## Crystals with the rock-salt structure: density and lattice parameter a

We calculate the density and lattice parameter a of 7 crystals with the rock-salt structure. We use PBEsol+D3(BJ)+ATM and run the calculations in GPAW. The table below shows the results. The column of mean atomic mass needs no calculation. The formula determines it.

```
crystal  density (g/cm³)  mean atomic mass (u)  a (Å)
KCl                 2.15                 37.27   6.13
LiCl                2.26                 21.20   4.99
NaCl                2.32                 29.22   5.51
MgS                 2.78                 28.18   5.13
CoO                 6.47                 37.47   4.25
HfC                13.08                 95.25   4.59
HfN                14.22                 96.25   4.48
```

As a rule, a higher density comes with a smaller lattice parameter a. The rule is a tendency, not a law. An exception is NaCl against LiCl: NaCl has the higher density of the two (2.32 g/cm³ against 2.26 g/cm³), yet its lattice parameter a of 5.51 Å is larger than that of LiCl (4.99 Å).

KCl has the largest lattice parameter a in the table, at 6.13 Å. CoO has the smallest, at 4.25 Å. Replace one element by the next one down its group: LiCl 4.99 Å, NaCl 5.51 Å, KCl 6.13 Å. The lattice parameter a increases at each step. The 3 crystals that contain chlorine have a mean lattice parameter a of 5.54 Å. The others have a mean of 4.61 Å.